I used UPET with PET-MAD-S 1.6 to calculate the distance to the site's neighbours, change in volume per atom and substitution energy of 11 niobium-doped crystals, and the table lists the results.

| crystal | crystal structure | defect | mean distance to neighbours (Å) | change in volume (%) | substitution energy (eV) |
|---|---|---|---|---|---|
| ZrHf2C2 | R-3m | Nb-doped, cell of 35 atoms | 2.3352 | −0.95 | 0.48 |
| Hf3P2 | Pnma | Nb-doped, cell of 40 atoms | 2.6558 | −0.51 | 0.48 |
| Ti2Pd | I4/mmm | Nb-doped, cell of 27 atoms | 2.9538 | 0.40 | 0.43 |
| Ti6Ga2C | P4/mmm | Nb-doped, cell of 36 atoms | 2.8586 | 0.24 | 0.13 |
| TaW2 | P-3m1 | Nb-doped, cell of 27 atoms | 2.7874 | 0.05 | 0.08 |
| MoSiGe | I4mm | Nb-doped, cell of 27 atoms | 2.6792 | 0.92 | −0.08 |
| WO3 | P-42_1m | Nb-doped, cell of 32 atoms | 1.9876 | 1.40 | −0.21 |
| TiMoSi4 | F222 | Nb-doped, cell of 36 atoms | 2.6692 | 0.86 | −0.43 |
| VIr3 | Cu3Au type | Nb-doped, cell of 32 atoms | 2.7370 | 0.95 | −0.54 |
| WSiGe | I4mm | Nb-doped, cell of 27 atoms | 2.6795 | 0.88 | −0.86 |
| WMoO6 | P4mm | Nb-doped, cell of 32 atoms | 1.9201 | 0.86 | −1.22 |

At 1.40 %, the change in volume per atom of Nb-doped WO3 is the largest in the set. The smallest change in volume per atom belongs to Nb-doped ZrHf2C2, with −0.95 %. As a tendency, the change in volume per atom and the substitution energy run in opposite directions: the crystals whose change in volume per atom is larger mostly have a substitution energy that is lower.

Compared with Nb-doped WMoO6, Nb-doped WO3 has a larger change in volume per atom, 1.40 % against 0.86 %. Its substitution energy, however, is higher: −0.21 eV for Nb-doped WO3 and −1.22 eV for Nb-doped WMoO6. Nb-doped Ti2Pd and Nb-doped TaW2 also depart from the tendency. Although the change in volume per atom of Nb-doped Ti2Pd is larger, at 0.40 % compared with 0.05 % for Nb-doped TaW2, its substitution energy (0.43 eV) is higher than that of Nb-doped TaW2 (0.08 eV). The defect energies are for neutral defects, with atoms exchanged with the pure elements.